Formation energy, band gap, lattice parameter c and mean nearest-neighbour distance of crystals of space group I-4 that contain selenium, calculated values

Calculated values of the formation energy, band gap, lattice parameter c and mean nearest-neighbour distance are reported here for 7 crystals of space group I-4 that contain selenium. All calculations used LDA as implemented in Quantum ESPRESSO.

```
crystal    formation energy (eV/atom)  band gap (eV)    c (Å)  mean nearest-neighbour distance (Å)
ZnAl2Se4                       −0.801           2.19  10.7345                               2.3943
ZnGa2Se4                       −0.605           1.43  10.7419                               2.4034
HgAl2Se4                       −0.670           1.42  10.6965                               2.4230
AlInHgSe4                      −0.543           0.81  10.8123                               2.4542
AlCu2BSe4                      −0.357           1.48  10.3712                               2.1774
ZnAlGaSe4                      −0.701           1.85  10.7739                               2.3955
In2HgSe4                       −0.423           0.37  11.4030                               2.5895
```

- Among the crystals listed, In2HgSe4 has the largest lattice parameter c (11.4030 Å) and AlCu2BSe4 the smallest (10.3712 Å).
- Lattice parameter c and mean nearest-neighbour distance broadly go together in this set, with a larger lattice parameter c usually matched by a larger mean nearest-neighbour distance.
- ZnAlGaSe4 and HgAl2Se4 run against this tendency. The lattice parameter c of ZnAlGaSe4 is larger (10.7739 Å against 10.6965 Å), yet its mean nearest-neighbour distance is smaller (2.3955 Å against 2.4230 Å).
- Separating the table into the 3 crystals that contain mercury and the rest gives mean values of lattice parameter c of 10.9706 Å and 10.6554 Å, respectively.